Distance to the site's neighbours, substitution energy and change in volume per atom of phosphorus-doped crystals

The data set contains 16 phosphorus-doped crystals. For each, the distance to the site's neighbours, substitution energy and change in volume per atom were calculated with MACE-MPA-0, using MACE.

| crystal | crystal structure | defect | mean distance to neighbours (Å) | substitution energy (eV) | change in volume (%) |
|---|---|---|---|---|---|
| Si4SnC5 | Cm | P-doped, cell of 30 atoms | 2.185 | 1.4 | 3.2 |
| Ti3CrN4 | P4/mmm | P-doped, cell of 32 atoms | 2.241 | 3.0 | 3.4 |
| VC | rock salt | P-doped, cell of 32 atoms | 2.248 | 0.6 | 2.7 |
| MgGeN2 | Pna2_1 | P-doped, cell of 32 atoms | 2.319 | 1.9 | 3.6 |
| SiGe | wurtzite | P-doped, cell of 48 atoms | 2.366 | -0.2 | -0.8 |
| Si5Ge3 | Pm | P-doped, cell of 32 atoms | 2.371 | -0.1 | -0.8 |
| SiGe3 | P3m1 | P-doped, cell of 32 atoms | 2.451 | 0.0 | -0.5 |
| CdHgS2 | Pna2_1 | P-doped, cell of 32 atoms | 2.481 | 1.1 | 0.1 |
| Si3Sn | R3m | P-doped, cell of 28 atoms | 2.488 | 0.1 | -0.2 |
| CdS | zinc blende | P-doped, cell of 32 atoms | 2.494 | 1.4 | 0.4 |
| ZnCd4Se2S3 | R3m | P-doped, cell of 30 atoms | 2.504 | 1.3 | 0.1 |
| Ti2GaAs3 | P-6m2 | P-doped, cell of 24 atoms | 2.554 | -0.3 | -1.8 |
| Ti2Pt2SiGe | P-4m2 | P-doped, cell of 24 atoms | 2.571 | 0.4 | -0.7 |
| Hf2S | P6_3/mmc | P-doped, cell of 24 atoms | 2.632 | 0.7 | 0.3 |
| Sn3Te2Se | P-3m1 | P-doped, cell of 24 atoms | 2.903 | 1.1 | -1.7 |
| Pb4SeS3 | R-3m | P-doped, cell of 32 atoms | 2.944 | 1.6 | -0.1 |

Within the table, the substitution energy is highest for P-doped Ti3CrN4, at 3.0 eV, and lowest for P-doped Ti2GaAs3, at -0.3 eV. A higher substitution energy goes, for most of the crystals, with a larger change in volume per atom.

P-doped Pb4SeS3 and P-doped VC run against the tendency: with a substitution energy of 1.6 eV against 0.6 eV, P-doped Pb4SeS3 has the higher substitution energy, whereas its change in volume per atom, -0.1 % against 2.7 %, is smaller. A second departure from the tendency appears in the comparison of P-doped Sn3Te2Se with P-doped Si3Sn. Here P-doped Sn3Te2Se has the higher substitution energy (1.1 eV versus 0.1 eV), whereas its change in volume per atom, -1.7 %, is smaller than the -0.2 % computed for P-doped Si3Sn. The 6 crystals that contain silicon have a mean substitution energy of 0.3 eV, compared with 1.2 eV for the others.

Only neutral defects are included, and the energies assume that atoms are exchanged with the pure elements.